Results for crystals that contain bismuth: bulk modulus, formation energy, elastic constant C33 and elastic constant C13

The following table holds 20 crystals that contain bismuth together with their bulk modulus, formation energy, elastic constant C33 and elastic constant C13, all calculated by me with SevenNet-0 in SevenNet 0.13.0.

```
crystal      structure  bulk modulus (GPa)  formation energy (eV/atom)  C33 (GPa)  C13 (GPa)
LuAl2BiO6       P4/mmm                 211                       −2.61      352.8     140.73
Sc2InBiN4       P4/mmm                 176                       −0.58      318.6     118.30
KHf2BiO6        P4/mmm                 165                       −2.67      324.3     102.72
Al3BiO6             R3                 159                       −2.47      257.5      75.27
Ti2AlBiO6           R3                 148                       −2.42      198.6     107.63
LaGa2BiO6        P-3m1                 144                       −2.06      207.2     130.97
ScTiAlBiO6          R3                 136                       −2.59      193.3      94.65
Y2ScBiO6            R3                 135                       −2.96      149.0      98.97
GaIn2BiO6           R3                 129                       −1.52      159.5      81.79
Ti3Nb3Bi2          R32                 115                       −0.06      146.7      99.33
MgBi2O6        P-42_1m                 110                       −1.19      206.5      83.55
LiSn2BiO6           R3                 105                       −1.59      155.7      64.49
YPtBi         P4_2/mmc                  92                       −0.84      145.0      75.09
Mn2NiCuBiSb      P-4m2                  89                        0.04      117.3      74.87
NaBiO2            R-3m                  61                       −1.35       93.2      33.60
Al3Ga2BiAs4        R3m                  56                       −0.33       97.9      36.05
Mn2BiSb          P-6m2                  50                        0.10       94.9      30.00
CuBiTe2          P-4m2                  40                       −0.15       52.4      37.25
AlIn2Bi3          P3m1                  31                        0.04       48.1      23.36
NaBiTe2           R-3m                  27                       −0.58       41.2      19.21
```

Crystals with a higher formation energy mostly have a lower bulk modulus. Not every pair follows this. For Sc2InBiN4 the formation energy is −0.58 eV/atom and for Y2ScBiO6 it is −2.96 eV/atom, so Sc2InBiN4 has the higher formation energy, yet the bulk modulus of Sc2InBiN4, 176 GPa, is higher than that of Y2ScBiO6, 135 GPa. The formation energy is nearly the same for LuAl2BiO6 and ScTiAlBiO6 (−2.61 eV/atom and −2.59 eV/atom), yet their bulk moduli differ clearly: 211 GPa and 136 GPa.